## Minimum direct gap and mean nearest-neighbour distance of crystals of four elements

Using Quantum ESPRESSO with PW91, we calculated the minimum direct gap and mean nearest-neighbour distance for 12 crystals of four elements. The table shows what came out. The column with the mean atomic mass needs no calculation, since the formula fixes it.

| crystal | structure | minimum direct gap (eV) | mean atomic mass (u) | mean nearest-neighbour distance (Å) |
|---|---|---|---|---|
| Na2LiInP2 | P-4m2 | 0.41 | 38.3 | 2.7360 |
| CsSr2AsCl2 | P-6m2 | 0.55 | 75.7 | 3.2272 |
| YSc2InN4 | Pmm2 | 0.78 | 43.7 | 2.2792 |
| Al2InAs2P | I-4m2 | 1.04 | 58.3 | 2.4786 |
| Li2NbBiO6 | R-3 | 1.53 | 41.2 | 1.9842 |
| Cd2Pb2SeS3 | P3m1 | 1.60 | 101.8 | 2.6891 |
| Y3BePS4 | P-43m | 1.72 | 48.3 | 2.3831 |
| Sc2GaInN4 | Pmm2 | 1.72 | 41.3 | 2.2079 |
| Ba2CaWO6 | I4/m | 2.96 | 59.5 | 2.1486 |
| Ba2YNbO6 | Fm-3m | 3.01 | 55.2 | 2.2305 |
| Ba2LuNbO6 | Fm-3m | 3.02 | 63.9 | 2.2191 |
| CaLi2GeO4 | I-42m | 4.29 | 23.8 | 1.9055 |

The minimum direct gap and the mean nearest-neighbour distance mostly move in opposite directions here. The tendency does not hold everywhere. Compare Ba2YNbO6 and Li2NbBiO6: the minimum direct gap is 3.01 eV for Ba2YNbO6 and 1.53 eV for Li2NbBiO6, while the mean nearest-neighbour distance is 2.2305 Å for Ba2YNbO6 and 1.9842 Å for Li2NbBiO6, so the mean nearest-neighbour distance of Ba2YNbO6 is larger. The tendency does not hold for Cd2Pb2SeS3 and YSc2InN4 either. The minimum direct gap is larger for Cd2Pb2SeS3 (1.60 eV) than for YSc2InN4 (0.78 eV), but the mean nearest-neighbour distance of Cd2Pb2SeS3 is larger, 2.6891 Å as opposed to 2.2792 Å. CsSr2AsCl2 has the largest mean nearest-neighbour distance here, 3.2272 Å, while CaLi2GeO4 has the smallest mean nearest-neighbour distance, 1.9055 Å.